Maximum zone-centre phonon frequency without LO shift, minimum optical phonon frequency and density for a set of crystals of three elements

For 6 crystals of three elements, the maximum zone-centre phonon frequency without LO shift, minimum optical phonon frequency and density were calculated with LDA, using GPAW, and are collected in the table that follows.

| crystal | structure | max. phonon at Γ, no LO shift (cm⁻¹) | min. optical phonon at Γ (cm⁻¹) | density (g/cm³) |
|---|---|---|---|---|
| MnNiAg2 | P4/mmm | 222.1 | 125 | 9.83 |
| LiAl2Ir | Heusler | 448.7 | 213 | 7.97 |
| ScAlPd2 | Heusler | 277.0 | 103 | 7.76 |
| ZnHgSe2 | P-4m2 | 214.0 | 36 | 7.18 |
| CeRu4P12 | Im-3 | 437.3 | 86 | 6.00 |
| SrCuP | P6_3/mmc | 287.5 | 100 | 5.16 |

- A higher minimum optical phonon frequency is generally accompanied by a higher density in this table.
- One exception is SrCuP. Its minimum optical phonon frequency of 100 cm⁻¹ exceeds the 36 cm⁻¹ of ZnHgSe2, while its density, at 5.16 g/cm³, is lower than that of ZnHgSe2, at 7.18 g/cm³.
- Among these crystals, LiAl2Ir has the highest minimum optical phonon frequency and ZnHgSe2 the lowest.